## Films with (010) faces: electron affinity, band gap and ionisation energy

Each row of the table belongs to one of 6 films with (010) faces and gives electron affinity, band gap and ionisation energy, calculated with PBE+D4 in CP2K. The crystal structures were relaxed beforehand with another method, PBE.

```
crystal          crystal structure    film  electron affinity (eV)  band gap (eV)  ionisation energy (eV)
BiSbO4(010)                   Cmmm  11.2 Å                   5.345            0.7                    6.09
Al4InAs2P3(010)                 Cm   4.0 Å                   3.828            2.1                    5.91
ZnCdHg2S4(010)                  Cm   4.1 Å                   4.151            1.7                    5.88
Al4SbAsP2(010)                  Cm   4.1 Å                   3.820            2.0                    5.84
GaCuAsCl(010)                   Cc  11.8 Å                   3.782            0.9                    4.66
BaS2(010)                     C2/c   7.2 Å                   2.418            1.1                    3.54
```

Crystals with a higher ionisation energy mostly have a larger electron affinity as well, though not without exceptions. Compare Al4InAs2P3(010) with ZnCdHg2S4(010): Al4InAs2P3(010) has the higher ionisation energy, 5.91 eV against 5.88 eV, and still its electron affinity (3.828 eV) is smaller than that of ZnCdHg2S4(010) (4.151 eV). The ionisation energy is highest for BiSbO4(010) (6.09 eV) and lowest for BaS2(010) (3.54 eV).